### Computed maximum zone-centre phonon frequency without LO shift, Young's modulus and elastic constant C11 for crystals that contain manganese

For 16 crystals that contain manganese, the maximum zone-centre phonon frequency without LO shift, Young's modulus and elastic constant C11 were calculated with SevenNet-l3i5 in SevenNet and are given in the table.

| crystal | max. phonon at Γ, no LO shift (cm⁻¹) | Young's modulus (GPa) | C11 (GPa) |
|---|---|---|---|
| MnCoPd3Pt3 (P-4m2) | 222 | 199.6 | 263 |
| SrMnWO6 (P312) | 738 | 104.2 | 194 |
| MnCrSe2 (P4/mmm) | 175 | 63.2 | 77 |
| CaLi2Mn3O8 (R-3m) | 606 | 107.4 | 203 |
| Mn3Ni3BiP2 (P-6) | 373 | 60.3 | 125 |
| MnZnSO (P3m1) | 400 | 50.8 | 126 |
| MnFeCo3Ni3 (P4mm) | 257 | 199.6 | 183 |
| MnCoNi6 (P4/mmm) | 288 | 223.7 | 249 |
| Mn3Ni3SbP2 (P-6) | 403 | 131.0 | 215 |
| V2Mn (CdI2 type) | 231 | 165.7 | 301 |
| Mn2Cd2Te3Se (P3m1) | 165 | 29.1 | 65 |
| MnCo4Ni3 (P-4m2) | 281 | 226.0 | 223 |
| MnFeNi (P3m1) | 411 | 287.2 | 362 |
| MnCu3 (Cu3Au type) | 267 | 108.8 | 157 |
| Ti2MnFe (P4/mmm) | 324 | 145.1 | 332 |
| MnNiBi2 (P-3m1) | 152 | 73.1 | 96 |

Crystals with a higher Young's modulus tend to have a higher elastic constant C11. MnCo4Ni3 and Ti2MnFe are one exception to this tendency: MnCo4Ni3 has the higher Young's modulus (226.0 GPa against 145.1 GPa), yet its elastic constant C11 is lower (223 GPa against 332 GPa). Among these crystals, the elastic constant C11 is highest for MnFeNi (362 GPa) and lowest for Mn2Cd2Te3Se (65 GPa).